Listed below are the change in volume per atom and gap between filled and empty levels of 10 point defects in crystals that contain oxygen. All values were obtained from calculations with PBE in Quantum ESPRESSO.

```json
[
  {"crystal": "Pt3PO4F3", "crystal structure": "R3", "defect": "25% N", "change in volume (%)": -1.879, "gap between filled and empty levels (eV)": 0.000},
  {"crystal": "MgZnO2", "crystal structure": "Cm", "defect": "25% La, −2% biaxial strain in the (10-10) plane", "change in volume (%)": 8.577, "gap between filled and empty levels (eV)": 0.000},
  {"crystal": "Na5MnO4", "crystal structure": "Pmn2_1", "defect": "12.5% N", "change in volume (%)": 0.935, "gap between filled and empty levels (eV)": 0.110},
  {"crystal": "SiGeO4", "crystal structure": "Cc", "defect": "25% Al", "change in volume (%)": 4.059, "gap between filled and empty levels (eV)": 0.000},
  {"crystal": "Li2IrReO6", "crystal structure": "R-3", "defect": "12.5% Zn", "change in volume (%)": 1.064, "gap between filled and empty levels (eV)": 0.000},
  {"crystal": "NaAgN2O4", "crystal structure": "Cm", "defect": "25% C", "change in volume (%)": 4.561, "gap between filled and empty levels (eV)": 0.654},
  {"crystal": "Ba2YTaO6", "crystal structure": "Fm-3m", "defect": "W-doped, cell of 40 atoms", "change in volume (%)": -0.452, "gap between filled and empty levels (eV)": 0.000},
  {"crystal": "BaZrO3", "crystal structure": "cubic perovskite", "defect": "Ni-doped, cell of 35 atoms", "change in volume (%)": -3.281, "gap between filled and empty levels (eV)": 1.168},
  {"crystal": "SrTiO3", "crystal structure": "cubic perovskite", "defect": "Pb-doped, cell of 40 atoms", "change in volume (%)": 0.287, "gap between filled and empty levels (eV)": 1.861},
  {"crystal": "LaYTa2O8", "crystal structure": "P2", "defect": "W-doped, cell of 24 atoms", "change in volume (%)": -0.320, "gap between filled and empty levels (eV)": 0.436}
]
```

The change in volume per atom and the gap between filled and empty levels do not appear to be related in any clear way here.